Table of maximum atomic spin moment, density of states near the Fermi level, surface energy and work function for films that contain cobalt

GPAW was used with PBE to calculate maximum atomic spin moment, density of states near the Fermi level, surface energy and work function. The calculations cover 10 films that contain cobalt. The table below gives the results.

```
crystal	crystal structure	film	max. spin moment of an atom (μB)	DOS within 0.2 eV of the Fermi level (states/eV per atom)	surface energy (J/m²)	work function (eV)
CoSi(110)	CsCl type	7.9 Å	0.4	0.7	0.876	4.8
Al2CoNi(110)	P4/mmm	4.1 Å	0.0	0.8	1.878	4.8
Fe3Co2Ni(010)	Cmmm	17.5 Å	2.9	1.0	2.320	4.7
LiCoAs(100)	P4/nmm	5.6 Å	0.5	0.6	1.088	4.1
CoNiPt(100)	Imm2	4.0 Å	2.1	1.3	2.115	4.7
AlCoAg(11-20)	P3m1	4.2 Å	1.6	0.9	1.249	4.2
TiAlCo2(110)	P4/mmm	8.3 Å	0.0	0.5	1.812	4.5
GaCo2Sn(110)	P4/mmm	4.3 Å	1.1	1.4	0.997	4.5
Co4Ir(100)	C2/m	3.6 Å	1.9	1.6	2.303	4.6
BeCo(110)	CsCl type	5.5 Å	0.9	1.1	2.729	5.0
```

As a rule, the density of states near the Fermi level is higher in crystals whose maximum atomic spin moment is larger. Compare Fe3Co2Ni(010) with GaCo2Sn(110). The maximum atomic spin moment is 2.9 μB for Fe3Co2Ni(010) and 1.1 μB for GaCo2Sn(110), so it is larger for Fe3Co2Ni(010). The density of states near the Fermi level is 1.0 states/eV per atom for Fe3Co2Ni(010) and 1.4 states/eV per atom for GaCo2Sn(110), which is lower for Fe3Co2Ni(010). Of the crystals in the table, 3 contain aluminium. Their mean maximum atomic spin moment is 0.5 μB. For the rest the mean is 1.4 μB.